Here we collect 6 crystals of space group Pm that contain fluorine and their refractive index, lattice parameter b and lattice parameter a. Every value was calculated with PBEsol, using the unnamed plane-wave code.

| crystal | long-wavelength refractive index | b (Å) | a (Å) |
|---|---|---|---|
| Ba4Cl5F3 | 1.76 | 4.49 | 7.413 |
| Ba4Cl3F5 | 1.67 | 4.33 | 7.018 |
| Ba4ClF7 | 1.61 | 4.19 | 6.846 |
| Ca4Cl5F3 | 1.76 | 3.85 | 6.816 |
| Ca4ClF7 | 1.56 | 3.70 | 6.116 |
| Mg4ClF7 | 1.42 | 3.16 | 5.419 |

On the whole, the lattice parameter a and the refractive index go up together: a larger lattice parameter a tends to come with a higher refractive index. The trend breaks for Ba4Cl3F5 and Ca4Cl5F3. Ba4Cl3F5 has a lattice parameter a of 7.018 Å and Ca4Cl5F3 one of 6.816 Å, yet the refractive index is 1.67 for Ba4Cl3F5 and 1.76 for Ca4Cl5F3, so lower for Ba4Cl3F5.